This table collects calculated elastic constant C33, maximum zone-centre phonon frequency without LO shift, elastic constant C12 and volume per atom for 10 crystals of four elements, obtained with PET-OMat-S in UPET.

```
crystal,C33 (GPa),"max. phonon at Γ, no LO shift (cm⁻¹)",C12 (GPa),volume per atom (Å³)
CoPtSi2Ge2 (R-3m),169,297.5,100.2,15.7
Ti6AlBSb (P-6),188,548.1,75.5,16.3
CdCu2PbTe4 (I-42m),53,160.7,35.2,31.9
Pd3Pt2Ge2Sn3 (P3m1),93,193.9,83.7,20.8
BaHfCCl (R3m),108,501.1,47.3,21.0
Cr6SiSnB (P-6),225,655.0,137.0,12.3
Li3Ti2Ir3B (R3m),199,698.7,102.0,12.9
TiNbCoSi2 (I-4m2),333,544.6,117.2,14.5
RbTiPBr2 (P-6m2),75,294.3,41.1,30.4
V2CoNi2Si4 (P3m1),202,352.6,132.6,13.5
```

TiNbCoSi2 has the highest elastic constant C33 in the table, 333 GPa, and CdCu2PbTe4 has the lowest, 53 GPa. Crystals with a higher elastic constant C12 mostly have a higher elastic constant C33 as well. CoPtSi2Ge2 goes against this tendency: its elastic constant C12 is higher than that of Ti6AlBSb (100.2 GPa against 75.5 GPa), yet its elastic constant C33 is lower (169 GPa against 188 GPa). The 4 crystals that contain silicon have a mean elastic constant C33 of 232 GPa, while the others have one of 119 GPa.